# Table of mean nearest-neighbour distance and surface energy for films with (111) faces

The table below lists mean nearest-neighbour distance and surface energy for 8 films with (111) faces. All values were calculated with MEAM in LAMMPS 22 Jul 2025.

| crystal | crystal structure | film | mean nearest-neighbour distance (Å) | surface energy (J/m²) |
|---|---|---|---|---|
| NiCu2(111) | fluorite | 9.5 Å | 2.331 | 0.942 |
| NiCu3(111) | Cu3Au type | 4.1 Å | 2.451 | 1.227 |
| CoCu3(111) | Cu3Au type | 6.1 Å | 2.507 | 1.284 |
| Ni3Pd(111) | Cu3Au type | 8.4 Å | 2.529 | 1.497 |
| Ni3Pt(111) | Cu3Au type | 6.3 Å | 2.530 | 1.613 |
| CoPt3(111) | Cu3Au type | 6.6 Å | 2.695 | 1.872 |
| AlPt3(111) | Cu3Au type | 6.7 Å | 2.712 | 1.784 |
| Ir(111) | fcc | 8.8 Å | 2.715 | 2.837 |

Crystals with a larger mean nearest-neighbour distance mostly have a higher surface energy as well. It is a tendency, not a strict rule. Compare AlPt3(111) with CoPt3(111). AlPt3(111) has the larger mean nearest-neighbour distance of the two, 2.712 Å against 2.695 Å. Its surface energy is still lower, 1.784 J/m² against 1.872 J/m². For the 3 crystals that contain copper, I get a mean surface energy of 1.151 J/m². The remaining ones give 1.921 J/m².